**Computed maximum atomic spin moment and maximum gap near the Fermi level for a set of point defects in crystals that contain silicon**

We calculated the maximum atomic spin moment and maximum gap near the Fermi level of 13 point defects in crystals that contain silicon with PBE0 in VASP. The results are collected in the table below. All structures had first been relaxed with r2SCAN. The properties were then calculated with another method.

| crystal | crystal structure | defect | max. spin moment of an atom (μB) | max. gap near the Fermi level (eV) |
|---|---|---|---|---|
| SiC | zinc blende | Cd-doped, cell of 54 atoms | 0.20 | 0.858 |
| Hf3SiO8 | Immm | Sb-doped, cell of 48 atoms | 0.28 | 2.486 |
| SiGeSnN4 | Imma | Ga-doped, cell of 28 atoms | 0.12 | 2.493 |
| KAlSiO4 | P6_3 | Fe-doped, cell of 42 atoms | 3.45 | 2.605 |
| Si5GeN8 | Pm | Si vacancy (site 4 of 5), cell of 27 atoms | 0.63 | 2.694 |
| MgSiN2 | I-42d | N interstitial, cell of 33 atoms | 0.46 | 3.118 |
| Ca2SiO4 | I4/mmm | Sb-doped, cell of 35 atoms | 0.40 | 3.435 |
| LiSiBO4 | I-4 | Sn-doped, cell of 35 atoms | 0.29 | 3.924 |
| SnSiO4 | Pc | 12.5% N | 0.60 | 3.959 |
| Si3N4 | P6_3/m | Cd-doped, cell of 42 atoms | 0.51 | 4.136 |
| SiGeN2O | Cc | 16.7% Ga | 0.22 | 4.632 |
| Al2SiO5 | P-1 | Cd-doped, cell of 32 atoms | 0.48 | 5.284 |
| MgSiO3 | R-3 | Ga-doped, cell of 40 atoms | 0.13 | 7.218 |

Among these crystals, the maximum gap near the Fermi level ranges from 0.858 eV for Cd-doped SiC to 7.218 eV for Ga-doped MgSiO3. The maximum atomic spin moment does not follow the maximum gap near the Fermi level in any clear way for these crystals.